Using PET-OMat-S as implemented in UPET 0.3.1, the mean nearest-neighbour distance and surface energy of 10 films that contain cobalt were calculated. The results are shown below.

\begin{tabular}{lrrrr}
\hline
crystal & crystal structure & film & mean nearest-neighbour distance (Å) & surface energy (J/m²) \\
\hline
CoW2B2(100) & Immm & 7.9 Å & 2.0698 & 3.935 \\
Co6MoSi6(10-11) & P6/mmm & 3.7 Å & 2.2331 & 1.837 \\
CoRu3Mo3(11-20) & R3m & 5.4 Å & 2.5304 & 2.388 \\
CoNiPd(100) & I4mm & 6.6 Å & 2.4379 & 2.016 \\
CoCuSi4(11-20) & R-3m & 5.8 Å & 2.3268 & 1.214 \\
FeCoNi(11-20) & P3m1 & 6.3 Å & 2.3904 & 2.375 \\
CoNiSi2Ge2(11-20) & R-3m & 3.9 Å & 2.2948 & 1.155 \\
CoCu(001) & Pmmn & 10.0 Å & 2.4464 & 1.804 \\
MnCo3(110) & Pmmm & 8.1 Å & 2.4167 & 2.191 \\
CoRh(10-10) & R-3m & 4.6 Å & 2.4382 & 2.205 \\
\hline
\end{tabular}

In this table, the surface energy and the mean nearest-neighbour distance show no clear relation to each other.